The table below lists the maximum zone-centre phonon frequency without LO shift and mean nearest-neighbour distance of 13 crystals that contain niobium, all calculated with PET-OMAD-S in UPET.

| crystal | structure | max. phonon at Γ, no LO shift (cm⁻¹) | mean nearest-neighbour distance (Å) |
|---|---|---|---|
| Nb3VCN3 | Pmm2 | 637.2 | 2.1174 |
| NbSi3Ge2C2 | Cm | 937.2 | 2.0412 |
| Ti2NbAl10W3 | P4mm | 359.8 | 2.7087 |
| Ti3NbN4 | Cmmm | 619.2 | 2.1055 |
| Nb3CN | R3m | 622.2 | 2.1671 |
| NbW2Si6 | Fmmm | 397.2 | 2.6159 |
| Hf7NbSi8 | Pmmm | 347.8 | 2.6736 |
| ScNbC2 | R-3m | 687.8 | 2.2368 |
| Ta2Nb3P5 | Amm2 | 378.2 | 2.5211 |
| TiNbSiGe | Cmm2 | 388.3 | 2.5544 |
| Hf4NbC3N2 | Imm2 | 644.4 | 2.2444 |
| NbIrW2O8 | Cmmm | 851.6 | 1.9896 |
| NbVC2 | R3m | 645.1 | 1.9712 |

The mean nearest-neighbour distance spans a range from 1.9712 Å for NbVC2 to 2.7087 Å for Ti2NbAl10W3. On the whole, the maximum zone-centre phonon frequency without LO shift is lower in crystals whose mean nearest-neighbour distance is larger, although not in every case. Compare ScNbC2 with Ti3NbN4. Although ScNbC2 has the larger mean nearest-neighbour distance (2.2368 Å versus 2.1055 Å), its maximum zone-centre phonon frequency without LO shift of 687.8 cm⁻¹ is higher than that of Ti3NbN4, which is 619.2 cm⁻¹. Another case is NbSi3Ge2C2 compared with NbVC2. Although NbSi3Ge2C2 has a larger mean nearest-neighbour distance (2.0412 Å versus 1.9712 Å), its maximum zone-centre phonon frequency without LO shift (937.2 cm⁻¹) is higher than that of NbVC2 (645.1 cm⁻¹).